In this example we computed the shear modulus, elastic constant C12, elastic constant C44 and elastic constant C11 of 7 crystals of two elements. Every calculation used PBE+U and was run in VASP 6.6.1.

```
crystal    structure  shear modulus (GPa)  C12 (GPa)  C44 (GPa)  C11 (GPa)
Cu2O           Pn-3m                 7.82      92.89        9.3     104.92
Cu2S           Pn-3m                 3.32      53.85        5.5      56.95
CdSe     zinc blende                15.07      39.49       21.8      56.87
HgSe     zinc blende                13.80      37.64       21.2      52.11
CuCl     zinc blende                12.19      37.26       18.6      50.18
CuBr     zinc blende                11.64      32.04       17.3      44.92
CuI      zinc blende                12.62      27.31       17.8      42.38
```

Next we compared the elastic constant C44 with the shear modulus. Crystals with a higher elastic constant C44 mostly had a higher shear modulus as well, though not in every case. Not all crystals followed this. Compared with CuI, CuCl had a higher elastic constant C44, 18.6 GPa against 17.8 GPa, and still a lower shear modulus, 12.19 GPa against 12.62 GPa.